Calculated mean nearest-neighbour distances of crystals of two elements

We start with 17 crystals of two elements. Their mean nearest-neighbour distances were calculated with PBEsol in VASP, and the table shows the results. The column with the mean atomic mass follows from the formula alone, not from the calculations.

```
crystal  structure  mean atomic mass (u)  mean nearest-neighbour distance (Å)
OsRe7        P-6m2                186.71                                 2.72
HgTe      P6_3/mmc                164.09                                 2.80
Cs3Sb        Fm-3m                130.12                                 3.92
BaSb2       P2_1/m                126.95                                 3.11
BaIn4       I4/mmm                119.32                                 3.05
MgCd3     P6_3/mmc                 90.38                                 3.06
Nb2Se5      I4/mmm                 82.95                                 2.43
BaC2        I4/mmm                 53.78                                 1.83
SiGe          Pmma                 50.36                                 2.38
Al5Rh         Amm2                 39.64                                 2.66
Si7Sn        I-42m                 39.41                                 2.38
MoO3          Pnna                 35.99                                 1.78
Si5C2          R3m                 23.49                                 2.01
CaC2        rutile                 21.37                                 1.66
Li5Y        P6/mmm                 20.60                                 2.88
Si3C5         P3m1                 18.04                                 1.73
BeH2        rutile                  3.68                                 1.57
```

Crystals with a higher mean atomic mass tend to have a larger mean nearest-neighbour distance as well, although the trend is not strict. One exception is worth pointing out: BaC2 has a higher mean atomic mass than Li5Y (53.78 u against 20.60 u), but its mean nearest-neighbour distance is smaller, 1.83 Å compared with 2.88 Å. The mean nearest-neighbour distance ranges from 1.57 Å for BeH2 up to 3.92 Å for Cs3Sb.